### Computed shear modulus, density and maximum zone-centre phonon frequency without LO shift for crystals of three elements

The table below lists the shear modulus, density and maximum zone-centre phonon frequency without LO shift of 7 crystals of three elements, all calculated with SevenNet-l3i5 in SevenNet.

| crystal | structure | shear modulus (GPa) | density (g/cm³) | max. phonon at Γ, no LO shift (cm⁻¹) |
|---|---|---|---|---|
| Cr2CoPb | Heusler | 29.84 | 10.069 | 214.24 |
| Sc5In2N7 | C2/m | 109.82 | 5.472 | 618.81 |
| Gd2PSe | R-3m | 41.17 | 7.206 | 259.57 |
| TaNbN2 | Pmma | 161.37 | 11.525 | 693.43 |
| HfTiSi4 | F222 | 63.30 | 6.198 | 390.50 |
| In2AsP | Pm | 26.83 | 4.970 | 317.55 |
| Ir3RuO8 | Cmmm | 76.44 | 10.178 | 687.80 |

Of all the crystals here, TaNbN2 has the highest shear modulus, at 161.37 GPa, and In2AsP the lowest shear modulus, at 26.83 GPa. On the whole, crystals with a higher shear modulus also have a higher maximum zone-centre phonon frequency without LO shift, though the rule is not strict. One pair that breaks the pattern is Cr2CoPb and In2AsP. Although Cr2CoPb has a higher shear modulus (29.84 GPa, compared with 26.83 GPa for In2AsP), its maximum zone-centre phonon frequency without LO shift is lower (214.24 cm⁻¹, compared with 317.55 cm⁻¹).